For 7 crystals of space group Pm-3m, the Poisson's ratio, longitudinal speed of sound and formation energy given in the table were obtained from PET-OMAD-S calculations performed with UPET 0.3.1.

| crystal | Poisson's ratio | longitudinal speed of sound (km/s) | formation energy (eV/atom) |
|---|---|---|---|
| Cd8CuPt3 | 0.44 | 3.17 | -0.10 |
| Pb4Te3S | 0.29 | 3.00 | -0.36 |
| Lu3InP | 0.28 | 3.73 | -0.64 |
| BaPb3Te4 | 0.31 | 2.96 | -0.68 |
| CaPb3Te4 | 0.28 | 3.08 | -0.69 |
| SrPb3Te4 | 0.27 | 2.85 | -0.71 |
| Ti3GaN4 | 0.26 | 9.64 | -1.43 |

The Poisson's ratio and the formation energy tend to increase together, so that crystals whose Poisson's ratio is higher mostly show a higher formation energy. This trend does not hold for every pair, however. Of BaPb3Te4 and Pb4Te3S, BaPb3Te4 has the higher Poisson's ratio (0.31 against 0.29), yet its formation energy (-0.68 eV/atom) is lower than that of Pb4Te3S (-0.36 eV/atom). The series CaPb3Te4 -0.69 eV/atom, SrPb3Te4 -0.71 eV/atom, BaPb3Te4 -0.68 eV/atom shows a formation energy that rises at some steps down the group and falls at others. Of all entries, Cd8CuPt3 shows the highest formation energy, -0.10 eV/atom, and Ti3GaN4 the lowest, -1.43 eV/atom.